For this exercise I calculated the density and volume per atom of 13 crystals that contain zinc with revPBE, running SIESTA, and collected the results in the table below.

| crystal | structure | density (g/cm³) | volume per atom (Å³) |
|---|---|---|---|
| ZnSiP2 | P-4m2 | 3.239 | 19.92 |
| Mg5ZnO6 | C2/m | 3.891 | 10.06 |
| Cu2ZnSnS4 | I-4 | 4.257 | 21.43 |
| ZnAl2O4 | spinel | 4.384 | 9.92 |
| YZnSiN3 | Cc | 4.822 | 12.88 |
| Zn3Cd2Te3Se2 | Cm | 5.288 | 30.20 |
| ZnCuO2 | R3m | 5.413 | 12.34 |
| TiZn | CsCl type | 5.964 | 15.76 |
| Zn5Te4Se | C2/m | 6.475 | 23.50 |
| ZnWO4 | P2/c | 7.395 | 11.72 |
| ZnCd5O6 | C2/m | 7.487 | 13.37 |
| ZnCd | WC type | 7.634 | 19.34 |
| Zr2ZnPt | P4mm | 9.648 | 19.06 |

The density and volume per atom columns show no clear relation to each other. Density is the mean atomic mass divided by the volume per atom. With the mass in u and the volume in Å³, multiplying by 1.6605 gives g/cm³. No crystal in the table has a density above that of Zr2ZnPt (9.648 g/cm³) or below that of ZnSiP2 (3.239 g/cm³).

Measured volumes are usually slightly smaller than those from revPBE, and measured densities correspondingly slightly higher.